Results for crystals that contain zinc: volume per atom, effective hole mass and formation energy

Calculated values of volume per atom, effective hole mass and formation energy follow for 12 crystals that contain zinc. Method: r2SCAN. Program: unnamed code.

| crystal | structure | volume per atom (Å³) | hole mass (mₑ) | formation energy (eV/atom) |
|---|---|---|---|---|
| SrZnO2 | Cmcm | 13.8 | 1.23 | -2.319 |
| MgZn2Cd3O6 | P3m1 | 14.0 | 0.51 | -1.562 |
| MgZnCd2O4 | P3m1 | 14.0 | 0.72 | -1.667 |
| MgZn4S5 | Imm2 | 20.2 | 0.46 | -1.124 |
| Mg2Zn3SeS4 | I-4m2 | 21.4 | 0.53 | -1.206 |
| ZnHgS2 | P6_3mc | 22.6 | 0.29 | -0.573 |
| MgZn3Se4 | Cm | 23.6 | 0.40 | -0.987 |
| Mg2Zn4Te3S3 | Cm | 25.2 | 0.37 | -0.888 |
| ZnBeTe2 | Pmc2_1 | 25.5 | 0.36 | -0.497 |
| ZnCd3Se4 | P-43m | 27.2 | 0.25 | -0.774 |
| ZnCd2HgSe4 | Cm | 27.4 | 0.22 | -0.637 |
| ZnPbTeSe | P3m1 | 32.8 | 0.42 | -0.478 |

A larger volume per atom tends to go with a smaller effective hole mass, though not in every case. ZnPbTeSe goes against this. Its volume per atom is larger than that of ZnHgS2 (32.8 Å³ against 22.6 Å³), yet its effective hole mass is larger (0.42 mₑ against 0.29 mₑ). The effective hole mass ranges from 0.22 mₑ for ZnCd2HgSe4 to 1.23 mₑ for SrZnO2.